# Calculated ionisation energy, surface energy, minimum direct gap and electron affinity of films with (11-20) faces

This table holds ionisation energy, surface energy, minimum direct gap and electron affinity for 9 films with (11-20) faces. The calculations used r2SCAN as implemented in VASP.

| crystal | crystal structure | film | ionisation energy (eV) | surface energy (J/m²) | minimum direct gap (eV) | electron affinity (eV) |
|---|---|---|---|---|---|---|
| Mg2Zn2SeS3(11-20) | P3m1 | 7.9 Å | 6.2 | 0.533 | 3.171 | 3.06 |
| In5Sb3As2(11-20) | R3m | 9.0 Å | 4.9 | 0.433 | 1.039 | 3.87 |
| In3AsP2(11-20) | P3m1 | 6.4 Å | 5.3 | 0.704 | 1.144 | 4.46 |
| CaCuSb(11-20) | P6_3/mmc | 6.6 Å | 4.3 | 0.972 | 0.736 | 3.57 |
| CaZn2P2(11-20) | P-3m1 | 6.0 Å | 4.4 | 0.912 | 1.225 | 3.35 |
| CdTe(11-20) | wurtzite | 13.8 Å | 5.6 | 0.237 | 1.798 | 3.81 |
| AlGaSbAs(11-20) | P3m1 | 8.4 Å | 5.2 | 0.556 | 1.711 | 3.93 |
| Ba2TlPCl2(11-20) | P-6m2 | 6.6 Å | 2.7 | 0.443 | 0.307 | 2.41 |
| Ga2In3As5(11-20) | R3m | 8.4 Å | 5.2 | 0.556 | 1.298 | 3.88 |

In most cases, the crystal with the higher ionisation energy also has the larger minimum direct gap. Compare In3AsP2(11-20) and AlGaSbAs(11-20). In3AsP2(11-20) has a higher ionisation energy (5.3 eV, against 5.2 eV for AlGaSbAs(11-20)), but a smaller minimum direct gap (1.144 eV, against 1.711 eV). The 3 crystals that contain phosphorus have a mean minimum direct gap of 0.892 eV. For the others, the mean is 1.625 eV. The minimum direct gap is largest for Mg2Zn2SeS3(11-20), with 3.171 eV, and smallest for Ba2TlPCl2(11-20), with 0.307 eV.